The table below lists the band gaps of 7 crystals with the zinc-blende structure, calculated with PBEsol in FLEUR MaX-R8.1. Before the calculations, each structure was relaxed using LDA. The mean atomic mass column is derived from the formula of each crystal, not calculated.

```
crystal  mean atomic mass (u)  band gap (eV)
InAs                       95            0.0
GaAs                       72            0.6
FeAs                       65            0.0
AlAs                       51            1.3
BAs                        43            1.1
ZnO                        41            0.7
AlN                        20            3.2
```

The series BAs 1.1 eV, AlAs 1.3 eV, GaAs 0.6 eV, InAs 0.0 eV varies only one element down a group of the periodic table. The band gap does not move consistently in either direction. Crystals with a larger band gap tend to have a lower mean atomic mass. The trend does not hold for every pair. AlAs has the larger band gap (1.3 eV against 0.7 eV), yet its mean atomic mass is higher than that of ZnO (51 u against 41 u).